We start from 8 crystals that contain selenium. For each of them the table gives the Poisson's ratio, shear modulus, elastic constant C11 and volume per atom, calculated at the r2SCAN level with the unnamed code.

```
crystal             Poisson's ratio  shear modulus (GPa)  C11 (GPa)  volume per atom (Å³)
Nb3Se4 (P6_3/m)                0.25                   46      111.9                 22.05
Ga2CuAgSe4 (I-4)               0.33                   24       84.8                 23.32
MgZnSe2 (P3m1)                 0.33                   21       86.6                 24.52
ZnAlInSe4 (I-4)                0.26                   23       59.1                 25.69
ZnHgSe2 (P6_3mc)               0.34                   20       79.0                 25.96
ZnCdHgSe3 (P3m1)               0.35                   17       79.2                 26.95
Mg2TeSe (R3m)                  0.34                   16       67.4                 29.89
In2AgBiSe2 (I-4m2)             0.36                   14       71.6                 31.41
```

Of the crystals in the table, Nb3Se4 has the highest shear modulus, 46 GPa, and In2AgBiSe2 has the lowest, 14 GPa. Crystals with a higher shear modulus mostly have a smaller volume per atom, although this is a tendency rather than a strict rule. Compare ZnAlInSe4 with MgZnSe2. Although ZnAlInSe4 has the higher shear modulus of the two (23 GPa against 21 GPa), its volume per atom of 25.69 Å³ is larger than the 24.52 Å³ of MgZnSe2.